## Computed distance to the site's neighbours and density of states near the Fermi level for point defects in crystals that contain gallium

We used the unnamed code with PBEsol to calculate the distance to the site's neighbours and density of states near the Fermi level of 8 point defects in crystals that contain gallium. The table shows the values.

```
crystal	crystal structure	defect	mean distance to neighbours (Å)	DOS within 0.4 eV of the Fermi level (states/eV per atom)
GaCuTe2	R3m	7.14% P	2.351	0.186
MnGaCo2	Heusler	Al-doped, cell of 32 atoms	2.433	0.703
Zr2GaFe3	P6_3/mmc	Zn-doped, cell of 36 atoms	2.499	0.724
Ga2AsN	R3m	Sb-doped, cell of 28 atoms	2.514	0.173
Ga2Mo2C	P6_3/mmc	Al-doped, cell of 40 atoms	2.869	0.412
ThGaRh	P-62m	16.7% Zr	3.021	0.660
LaMgGa	P-62m	Sn-doped, cell of 27 atoms	3.263	0.612
Ba5Ga5Sn	P-6m2	As-doped, cell of 44 atoms	3.342	0.385
```

No clear relation between the density of states near the Fermi level and the distance to the site's neighbours is apparent in these data. As-doped Ba5Ga5Sn has the largest distance to the site's neighbours, at 3.342 Å, and GaCuTe2 with 7.14% P the smallest, at 2.351 Å.